Summary of band gaps for crystals that contain yttrium

The following table gives the band gaps of 11 crystals that contain yttrium, as calculated in VASP with LAK. Before these calculations, the structures were relaxed with PBE. The mean atomic mass is taken from the formula of each crystal and was not calculated.

| crystal | band gap (eV) | mean atomic mass (u) |
|---|---|---|
| Y2In (P6_3/mmc) | 0.00 | 97.5 |
| YTiO3 (P3m1) | 0.00 | 37.0 |
| YScAlN3 (P3m1) | 0.99 | 33.8 |
| YScInN3 (P3m1) | 1.80 | 48.5 |
| Y2InN3 (Immm) | 1.93 | 55.8 |
| YAlInN3 (Imm2) | 1.97 | 45.5 |
| CaY2S4 (spinel) | 3.16 | 49.4 |
| YNbO4 (P2/c) | 3.91 | 41.0 |
| Y2GeSnO7 (Cm) | 4.01 | 43.7 |
| LaYTa2O8 (C2) | 4.75 | 59.8 |
| LaYAl2O6 (R32) | 5.30 | 37.8 |

Averaged over the 5 crystals that contain oxygen, the band gap is 3.59 eV, compared with 1.64 eV for the rest. In this table, the band gap and the mean atomic mass show no clear relation to each other.